Density and volume per atom for a set of crystals that contain mercury

Listed below are 14 crystals that contain mercury with their density and volume per atom. The values were calculated in MACE at the MACE-MPA-0 level. The mean atomic mass was obtained from the formula of each crystal, not from the calculations.

| crystal | structure | density (g/cm³) | mean atomic mass (u) | volume per atom (Å³) |
|---|---|---|---|---|
| Mg2Hg4SeS5 | P3m1 | 5.703 | 90.9 | 26.5 |
| MgZnHg2O4 | Pmmm | 8.826 | 69.4 | 13.0 |
| HgPbTeS | R3m | 6.522 | 141.9 | 36.1 |
| CdHgAsI | R3m | 6.102 | 128.7 | 35.0 |
| HgGeN2 | P3m1 | 8.764 | 75.3 | 14.3 |
| Hg4Sn2TeS5 | P3m1 | 7.698 | 110.6 | 23.9 |
| Ba2Al2HgO6 | R-3m | 5.407 | 56.8 | 17.5 |
| Zn2HgSe3 | Imm2 | 6.080 | 94.7 | 25.9 |
| Mg3HgO4 | Cm | 5.180 | 42.2 | 13.5 |
| MgHg3SO3 | P3m1 | 7.535 | 88.3 | 19.5 |
| Mg2HgSe2S | Imm2 | 4.477 | 73.2 | 27.2 |
| Ba2Ca2Cu3HgO8 | P4/mmm | 5.866 | 54.6 | 15.5 |
| V3Hg8Pd | P4/mmm | 12.981 | 155.3 | 19.9 |
| Hg5Se2S3 | R3m | 7.282 | 125.7 | 28.7 |

In most cases, a higher mean atomic mass went with a larger volume per atom. One counterexample was V3Hg8Pd, whose mean atomic mass of 155.3 u was higher than that of Mg2HgSe2S, at 73.2 u. Its volume per atom, 19.9 Å³, was nevertheless smaller than the 27.2 Å³ found for Mg2HgSe2S.